**Volume per atom and density of crystals that contain copper**

With PET-MAD-S 1.6 in UPET, the volume per atom and density were calculated for 12 crystals that contain copper. The results are listed in the table. The mean atomic mass is fixed by the formula. It is not obtained from the calculations.

<table>
<tr><th>crystal</th><th>structure</th><th>mean atomic mass (u)</th><th>volume per atom (Å³)</th><th>density (g/cm³)</th></tr>
<tr><td>LuCuHgAs2</td><td>P3m1</td><td>117.79</td><td>21.86</td><td>8.949</td></tr>
<tr><td>CuAgSn8</td><td>C222</td><td>112.11</td><td>24.89</td><td>7.478</td></tr>
<tr><td>Cu2SiTe3</td><td>Imm2</td><td>89.66</td><td>26.12</td><td>5.701</td></tr>
<tr><td>ZrCu</td><td>Cm</td><td>77.39</td><td>17.45</td><td>7.364</td></tr>
<tr><td>AlCuAg2</td><td>P3m1</td><td>76.57</td><td>15.41</td><td>8.250</td></tr>
<tr><td>AlCu2Ag2</td><td>R3m</td><td>73.96</td><td>14.73</td><td>8.339</td></tr>
<tr><td>Cu3AsSe4</td><td>Amm2</td><td>72.68</td><td>21.70</td><td>5.561</td></tr>
<tr><td>InCuAsCl</td><td>I2_12_12_1</td><td>72.18</td><td>24.42</td><td>4.908</td></tr>
<tr><td>AlCuAg</td><td>Imma</td><td>66.13</td><td>15.51</td><td>7.079</td></tr>
<tr><td>Al2CuSn</td><td>P4mm</td><td>59.05</td><td>17.20</td><td>5.702</td></tr>
<tr><td>Mg2Cu2AsP</td><td>P-6m2</td><td>46.93</td><td>16.24</td><td>4.799</td></tr>
<tr><td>LiCuF2</td><td>P6_3/mmc</td><td>27.12</td><td>9.43</td><td>4.775</td></tr>
</table>

On the whole, the mean atomic mass is higher in crystals whose density is higher. The trend is not without exceptions. One exception is AlCu2Ag2 compared with Cu2SiTe3: AlCu2Ag2 has the higher density of the two (8.339 g/cm³ against 5.701 g/cm³), yet its mean atomic mass is lower (73.96 u against 89.66 u).

The lower density of Cu2SiTe3 is explained by volume per atom alone. Each atom of Cu2SiTe3 takes up 26.12 Å³, while each atom of AlCu2Ag2 takes up 14.73 Å³. This outweighs the higher atomic mass of Cu2SiTe3, since density is mean atomic mass over volume per atom. If only the 4 crystals that contain silver are taken, the mean density is 7.787 g/cm³. For the others, the mean is 5.970 g/cm³.